Calculated density, Debye temperature and Young's modulus of crystals of space group Imm2

Below are 9 crystals of space group Imm2. Their density, Debye temperature and Young's modulus were calculated using PET-OMAD-S as implemented in UPET.

```
crystal      density (g/cm³)  elastic Debye temperature (K)  Young's modulus (GPa)
Mg6SiGeSn                3.0                          380.5                     78
Al3As2P                  3.3                          399.3                     96
Zn5TeSe4                 5.5                          256.2                     69
Al2In3Sb3N2              5.8                          203.2                     47
Si4GeSn                  3.7                          376.0                     98
HfTa2Nb2C5              11.7                          535.4                    386
Ta4NbWC2N4              13.2                          533.6                    436
SiSn8C                   5.7                          186.5                     45
SiPb2                    7.4                          139.9                     36
```

In most cases a crystal with a higher Debye temperature also has a higher Young's modulus. One exception is Mg6SiGeSn, whose Debye temperature of 380.5 K is higher than the 376.0 K of Si4GeSn, whilst its Young's modulus, 78 GPa, is lower than 98 GPa. The mean Young's modulus is 289 GPa for the 3 crystals that contain carbon and 71 GPa for the others. Ta4NbWC2N4 has the highest Young's modulus in the table (436 GPa), and SiPb2 the lowest Young's modulus (36 GPa).